**Calculated density, formation energy and volume per atom of crystals of space group P2/m that contain sulfur**

For 12 crystals of space group P2/m that contain sulfur I computed the density, formation energy and volume per atom with PBEsol in VASP. The table gives the results. Only the mean atomic mass is not a calculated quantity here, since it follows from the formula.

```
crystal	mean atomic mass (u)	density (g/cm³)	formation energy (eV/atom)	volume per atom (Å³)
Bi4P4TeS5	89.1	6.2	0.0867	23.94
AuBiS4	89.0	6.5	-0.1075	22.83
NiSbS4	51.4	4.6	-0.2015	18.53
TaSbS5	66.1	4.8	-0.2161	23.05
Pb8Se5S3	134.3	8.1	-0.5379	27.40
Bi4S3O3	98.0	8.1	-0.6143	20.21
ScAg2AsS4	58.0	5.2	-0.6499	18.35
Mg2ZnCd3S6	53.6	4.8	-0.8185	18.60
Li2ZrNiS4	36.5	3.7	-1.1564	16.49
Li2HfNiS4	47.4	4.8	-1.1666	16.37
Ca2Mg4Se3S3	42.5	3.5	-1.5877	20.44
Sc4S3O3	32.4	3.5	-2.4964	15.36
```

As a tendency, I see a larger volume per atom in the crystals whose mean atomic mass is higher. This does not hold for ScAg2AsS4 and Ca2Mg4Se3S3. With 58.0 u against 42.5 u, ScAg2AsS4 has the higher mean atomic mass, yet its volume per atom is smaller: 18.35 Å³ against 20.44 Å³. Bi4S3O3 likewise does not follow the tendency when compared with TaSbS5. Its mean atomic mass is higher (98.0 u versus 66.1 u), but its volume per atom is smaller (20.21 Å³ versus 23.05 Å³). The largest volume per atom I found is that of Pb8Se5S3 (27.40 Å³). The smallest volume per atom is that of Sc4S3O3 (15.36 Å³). Taking the 3 crystals that contain nickel separately, I get a mean volume per atom of 17.13 Å³. The other crystals average 21.13 Å³.